## Table of density of states near the Fermi level, outward shift of the neighbours and defect formation energy for point defects in crystals that contain silicon

This exercise uses calculated data for 6 point defects in crystals that contain silicon. The table gives density of states near the Fermi level, outward shift of the neighbours and defect formation energy, obtained with rev-vdW-DF2 in CP2K.

| crystal | crystal structure | defect | DOS within 0.4 eV of the Fermi level (states/eV per atom) | mean outward shift of neighbours (Å) | defect formation energy (eV) |
|---|---|---|---|---|---|
| Si5Ge2SnC4 | Cm | Ge vacancy (next to 4 Si), cell of 23 atoms | 0.14 | -0.3 | 0.23 |
| SiGeSn2 | P3m1 | Sn vacancy (next to 1 Ge and 3 Sn), cell of 31 atoms | 0.29 | -0.6 | 0.54 |
| PdPtSi2 | P2_1/m | Si vacancy (site 1 of 2), cell of 31 atoms | 0.24 | 0.0 | 1.04 |
| Si2Ge5C | P3m1 | C-on-Si antisite (site 1 of 2), cell of 32 atoms | 0.13 | -0.3 | 1.80 |
| W4Si5Ge3 | Amm2 | W vacancy (next to 6 Ge and 4 Si), cell of 23 atoms | 0.26 | 0.0 | 2.19 |
| NbW2Si5Ge | Cm | Ge-on-W antisite (next to 2 Ge and 8 Si), cell of 27 atoms | 0.27 | 0.1 | 4.07 |

A tendency appears when we sort by the outward shift of the neighbours. As the outward shift of the neighbours becomes larger, the defect formation energy mostly becomes higher. The Ge vacancy in Si5Ge2SnC4 and the Sn vacancy in SiGeSn2 run against this tendency. Although the Ge vacancy in Si5Ge2SnC4 has the larger outward shift of the neighbours (-0.3 Å, compared with -0.6 Å for the Sn vacancy in SiGeSn2), its defect formation energy of 0.23 eV is lower than the 0.54 eV of the Sn vacancy in SiGeSn2. Of all the crystals, the Ge-on-W antisite in NbW2Si5Ge has the highest defect formation energy, with 4.07 eV. At the other end stands the Ge vacancy in Si5Ge2SnC4, with 0.23 eV. All defects here carry no charge. The energies refer to exchange of atoms with the pure elements.